Calculated density of states near the Fermi level and work function for films with (010) faces that contain silicon

Here you will find 16 films with (010) faces that contain silicon, each with its density of states near the Fermi level and work function as calculated in VASP at the r2SCAN level. The structures used here come from an earlier relaxation with PBEsol.

| crystal | crystal structure | film | DOS within 0.2 eV of the Fermi level (states/eV per atom) | work function (eV) |
|---|---|---|---|---|
| Mo2Si3Ge(010) | Amm2 | 6.8 Å | 0.57 | 4.19 |
| ScCoSi(010) | Pnma | 7.9 Å | 0.84 | 4.17 |
| WSiGe(010) | Cm | 9.2 Å | 0.53 | 4.38 |
| Zr3Hf3SiC2N3(010) | Cm | 15.0 Å | 0.29 | 2.88 |
| PdSi(010) | Pnma | 3.5 Å | 0.47 | 4.66 |
| HfTaSi(010) | Ima2 | 9.5 Å | 0.79 | 3.45 |
| HfTiSi4(010) | Amm2 | 5.4 Å | 0.79 | 4.55 |
| TiIrSi2(010) | P2_1/m | 4.0 Å | 0.49 | 4.92 |
| PdPtSi2(010) | P2_1/m | 3.6 Å | 0.58 | 5.10 |
| NiSi2AsP2(010) | – | 11 Å, As at the surface | 0.39 | 5.39 |
| CoNiSiGe(010) | Pmc2_1 | 17.4 Å | 0.33 | 4.36 |
| TiSi(010) | Cmmm | 8.2 Å | 0.74 | 3.56 |
| TiNiSi(010) | Pnma | 3.6 Å | 0.74 | 4.47 |
| Si5C3(010) | Cm | 4.8 Å | 0.08 | 4.79 |
| TiSiGe(010) | P2_1/c | 7.3 Å | 0.71 | 3.97 |
| ZrHfCo4Si4(010) | C2/m | 7.4 Å | 0.90 | 4.58 |

The highest density of states near the Fermi level belongs to ZrHfCo4Si4(010), and the lowest to Si5C3(010). No clear link between the work function and the density of states near the Fermi level shows up in these results. PdSi(010) and ZrHfCo4Si4(010) have nearly the same work function (4.66 eV and 4.58 eV) but clearly different densities of states near the Fermi level (0.47 states/eV per atom and 0.90 states/eV per atom).